The table lists the density of states near the Fermi level and work function of 19 films that contain carbon. All values were calculated with LDA in GPAW. Structural relaxation was done separately, with r2SCAN.

```
crystal,crystal structure,film,DOS within 0.2 eV of the Fermi level (states/eV per atom),work function (eV)
ZrHfC2(10-10),R-3m,4.7 Å,0.88,4.14
TiTa2C3(001),Immm,4.7 Å,0.71,4.52
TaNbC2(11-20),P-6m2,7.4 Å,0.54,4.42
YNiC2(010),Amm2,6.7 Å,0.53,4.58
YNi2B2C(100),I4/mmm,7.0 Å,0.50,4.36
TaC(110),zinc blende,10.2 Å,0.43,4.33
W6C5(110),C2/m,13.1 Å,0.41,4.61
LiMoC2(11-20),R-3m,9.2 Å,0.40,4.87
YC2(001),I4/mmm,9.2 Å,0.37,4.69
Ta2NbC3(001),Cmcm,6.7 Å,0.37,3.93
ZrTa2C3(001),I4/mmm,20.3 Å,0.36,4.07
GePb2C(11-20),R3m,6.1 Å,0.35,3.58
HfNbC2(110),P4/mmm,4.5 Å,0.33,3.55
Si4SnC(100),Imm2,7.1 Å,0.30,5.03
ZrTiCN(110),P4/mmm,9.0 Å,0.28,3.50
Si6GeC(010),Cm,9.1 Å,0.27,4.96
Si3Ge4C(11-20),P3m1,5.6 Å,0.25,4.88
Hf2NbC3(001),I4/mmm,13.6 Å,0.21,3.86
Si3C(11-20),P3m1,8.5 Å,0.16,4.87
```

ZrHfC2(10-10) has the highest density of states near the Fermi level, 0.88 states/eV per atom. Si3C(11-20) has the lowest density of states near the Fermi level, 0.16 states/eV per atom. We find no clear link between density of states near the Fermi level and work function in these crystals. On average, the density of states near the Fermi level is 0.24 states/eV per atom for the 4 crystals that contain silicon. For the rest, it is 0.44 states/eV per atom.